For 16 crystals that contain gallium, the table gives the mean nearest-neighbour distance and formation energy as calculated in VASP 6.6.1 at the PBE level.

```
crystal         structure  mean nearest-neighbour distance (Å)  formation energy (eV/atom)
YGaO3                 R3c                               2.0235                      −2.672
LuAlGaN3             Imm2                               2.0962                      −0.912
LaNdCrGa6           F-43m                               2.6846                      −0.490
Al2Ga6As7P             Cm                               2.4587                      −0.387
SrGa2In2             Imm2                               2.8902                      −0.315
Sc2Ta2Al3GaSi4         C2                               2.6778                      −0.276
AlGaIn2Sb3As           Pm                               2.6656                      −0.160
Ga4BAs5               R3m                               2.3769                      −0.154
Ga4AsN3                Cm                               2.0467                      −0.144
Al3Ga4InSb8          P3m1                               2.7035                      −0.135
Ga8Te3Se2S3          P4mm                               2.8386                      −0.092
Hf6GaPb              Pm-3                               2.8296                      −0.076
Ga2In3BN6              Cm                               1.8905                      −0.062
GaCd4Ni5             P4/m                               2.5810                      −0.055
Ga2InBi3             P3m1                               2.8212                       0.020
AlGa                 Aem2                               2.5347                       0.062
```

Of all entries, SrGa2In2 has the largest mean nearest-neighbour distance (2.8902 Å) and Ga2In3BN6 the smallest mean nearest-neighbour distance (1.8905 Å). The formation energy does not follow the mean nearest-neighbour distance in any clear way here. With a mean nearest-neighbour distance of 2.0235 Å for YGaO3 and 2.0467 Å for Ga4AsN3, the two are close, yet their formation energies differ: −2.672 eV/atom against −0.144 eV/atom.